**Volume per atom, density, formation energy and density of states near the Fermi level results for crystals that contain iron**

The table below lists the volume per atom, density, formation energy and density of states near the Fermi level of 7 crystals that contain iron, calculated with LDA in VASP.

```
crystal                    volume per atom (Å³)  density (g/cm³)  formation energy (eV/atom)  DOS within 0.2 eV of the Fermi level (states/eV per atom)
Fe3Co (Cmmm)                              10.42             9.02                       0.040                                                        1.4
Mn2Fe3 (C2/m)                              9.81             9.39                      −0.076                                                        1.6
MnFeCo3Ni3 (Pmmm)                         10.06             9.57                       0.002                                                        1.3
BiFeO3 (cubic perovskite)                 10.68             9.72                      −1.450                                                        0.6
Fe2Ni2Pd3Rh (Pmmm)                        12.44            10.87                       0.010                                                        1.0
HfTa2Fe (P4/mmm)                          16.14            15.33                      −0.069                                                        0.9
FeNiPtIr (P2/m)                           12.68            16.43                      −0.003                                                        1.2
```

The volume per atom ranged from 9.81 Å³ for Mn2Fe3 to 16.14 Å³ for HfTa2Fe. As a rule, where the density was higher, the volume per atom was larger too. The trend did not hold for Mn2Fe3 compared with Fe3Co. Although Mn2Fe3 had the higher density (9.39 g/cm³ versus 9.02 g/cm³), its volume per atom (9.81 Å³) was smaller than that of Fe3Co (10.42 Å³). For reference, density equals mean atomic mass over volume per atom. Taking the mass in u and the volume in Å³, a factor of 1.6605 converted the result to g/cm³. Volumes from LDA tended to be a little too small, so the densities came out slightly high.